How crystals of four elements compare in heat capacity at 300 K and linear thermal expansion coefficient at 300 K

The heat capacity at 300 K and linear thermal expansion coefficient at 300 K of 7 crystals of four elements fill the table below. None of these numbers is measured. UPET 0.3.1 computes them all with PET-OMAD-S.

| crystal | isobaric heat capacity at 300 K (J/(K·mol of atoms)) | linear thermal expansion at 300 K (×10⁻⁶/K) |
|---|---|---|
| NaLi2Co3O6 (C2/m) | 18.47 | 8 |
| AlGa2Cu3O6 (C2/m) | 19.11 | 6 |
| Ba2Mg4Sb3As (Cm) | 24.20 | 14 |
| K2Li2TeS (Imma) | 24.08 | 34 |
| ZnCdSeS (R3m) | 23.58 | 7 |
| Li4Zn4AsP3 (P-43m) | 22.36 | 16 |
| ScInSi2O7 (C2) | 17.12 | 2 |

Between ScInSi2O7, at 2 ×10⁻⁶/K, and K2Li2TeS, at 34 ×10⁻⁶/K, lie the linear thermal expansion coefficients at 300 K of all the other crystals. Where the heat capacity at 300 K is higher, the linear thermal expansion coefficient at 300 K tends to be larger too. The trend does not hold for AlGa2Cu3O6 and NaLi2Co3O6. The heat capacity at 300 K of AlGa2Cu3O6 (19.11 J/(K·mol of atoms)) exceeds that of NaLi2Co3O6 (18.47 J/(K·mol of atoms)), while the linear thermal expansion coefficient at 300 K of AlGa2Cu3O6 (6 ×10⁻⁶/K) is smaller than the 8 ×10⁻⁶/K of NaLi2Co3O6.